For 7 crystals of space group P3m1, the table gives the volume per atom, elastic constant C12 and elastic constant C33, all calculated in the unnamed code at the PBE+D3(BJ) level.

| crystal | volume per atom (Å³) | C12 (GPa) | C33 (GPa) |
|---|---|---|---|
| Zn3CdBr2Cl6 | 23.2 | 29.7 | 22 |
| Ga4Te2SeS | 26.4 | 21.3 | 34 |
| Ga2Tl2TeSe3 | 28.6 | 20.3 | 37 |
| TaBiSe2S2 | 22.4 | 44.4 | 46 |
| WSnSeS3 | 20.2 | 37.5 | 47 |
| MoSeS | 18.5 | 46.6 | 64 |
| ReSeS | 17.8 | 2.0 | 70 |

At 28.6 Å³, the volume per atom of Ga2Tl2TeSe3 is the largest volume per atom here. The smallest volume per atom is that of ReSeS, at 17.8 Å³. In most cases, the crystals with a larger volume per atom show a lower elastic constant C33. Not every pair fits. The volume per atom of Ga2Tl2TeSe3 is larger than that of Zn3CdBr2Cl6 (28.6 Å³ against 23.2 Å³), and still the elastic constant C33 of Ga2Tl2TeSe3 is higher (37 GPa against 22 GPa).